### Minimum direct gap, surface energy and mean nearest-neighbour distance of films that contain zinc

Below are the minimum direct gap, surface energy and mean nearest-neighbour distance of 10 films that contain zinc. The values are results of HSE06 calculations carried out with VASP.

| crystal | crystal structure | film | minimum direct gap (eV) | surface energy (J/m²) | mean nearest-neighbour distance (Å) |
|---|---|---|---|---|---|
| ZnInAgTe3(010) | Cm | 8.9 Å | 2.03 | 0.228 | 2.677 |
| ZnAlSbTe(11-20) | R3m | 6.5 Å | 1.30 | 0.474 | 2.625 |
| KZnP(11-20) | P6_3/mmc | 6.1 Å | 1.78 | 0.567 | 2.568 |
| SrZn2P2(11-20) | P-3m1 | 8.1 Å | 1.92 | 0.711 | 2.519 |
| SrZnAsF(100) | P4/nmm | 6.1 Å | 1.32 | 0.758 | 2.425 |
| MgZnSe2(110) | I-42d | 4.1 Å | 3.76 | 0.345 | 2.411 |
| CdZnS2(110) | I-42d | 7.9 Å | 3.05 | 0.420 | 2.345 |
| ZnHgS2(11-20) | R3m | 5.9 Å | 2.51 | 0.305 | 2.338 |
| MgZn3Cd2S6(10-10) | P31m | 5.9 Å | 3.59 | 0.397 | 2.332 |
| Ta2ZnO6(100) | P4_2/mnm | 9.5 Å | 5.09 | 0.931 | 1.904 |

There is a tendency for the mean nearest-neighbour distance to be smaller in crystals whose minimum direct gap is larger. This does not hold for ZnInAgTe3(010) and SrZnAsF(100): ZnInAgTe3(010) has the larger minimum direct gap of the two, 2.03 eV compared with 1.32 eV, while its mean nearest-neighbour distance of 2.677 Å is larger than the 2.425 Å of SrZnAsF(100). The minimum direct gap is largest for Ta2ZnO6(100) (5.09 eV) and smallest for ZnAlSbTe(11-20) (1.30 eV).